Here we compare 12 films that contain tin by their work function and density of states near the Fermi level. Every value comes from a PBEsol calculation in SIESTA. The structures come from an earlier relaxation with PBE.

```
crystal            crystal structure                     film  work function (eV)  DOS within 0.2 eV of the Fermi level (states/eV per atom)
Sn2Pb3(0001)                       –  15 Å, Sn at the surface               3.921                                                      0.650
CuSn4(110)                      Ccce                    5.6 Å               4.247                                                      0.408
La2Au2SnAs(11-20)              P-6m2                    7.0 Å               3.738                                                      0.441
Mg2Sn2As3(11-20)                 R3m                   10.1 Å               4.159                                                      0.155
Si6SnC(11-20)                    R3m                    7.5 Å               4.418                                                      0.205
Ge3Sn4(001)                     C2/m                   12.3 Å               4.142                                                      0.421
GaAg2Sn(11-20)                 P-6m2                    4.8 Å               4.291                                                      0.439
SnGeSiC(11-20)                   R3m                    9.4 Å               4.478                                                      0.325
CuAuSn8(010)                    C222                   12.2 Å               3.997                                                      0.504
GeSn(100)                       Pmm2         15.3 Å, H-capped               4.265                                                      0.013
LaNi2SiSn(100)                  I4mm                    6.4 Å               3.418                                                      0.798
SnBi2(11-20)                       –  14 Å, Sn at the surface               3.992                                                      0.482
```

The table shows an opposing tendency: a higher density of states near the Fermi level usually goes with a smaller work function. The trend does not hold for GaAg2Sn(11-20) and Mg2Sn2As3(11-20). The density of states near the Fermi level of GaAg2Sn(11-20) (0.439 states/eV per atom) exceeds that of Mg2Sn2As3(11-20) (0.155 states/eV per atom), while the work function of GaAg2Sn(11-20) (4.291 eV) is larger than the 4.159 eV of Mg2Sn2As3(11-20).

Compare SnGeSiC(11-20) with GeSn(100) and the rule fails again. The density of states near the Fermi level is higher for SnGeSiC(11-20), 0.325 states/eV per atom rather than 0.013 states/eV per atom. The work function, however, is larger for SnGeSiC(11-20): 4.478 eV, where GeSn(100) has 4.265 eV. The 3 crystals that contain germanium have a mean density of states near the Fermi level of 0.253 states/eV per atom, while the others average 0.454 states/eV per atom.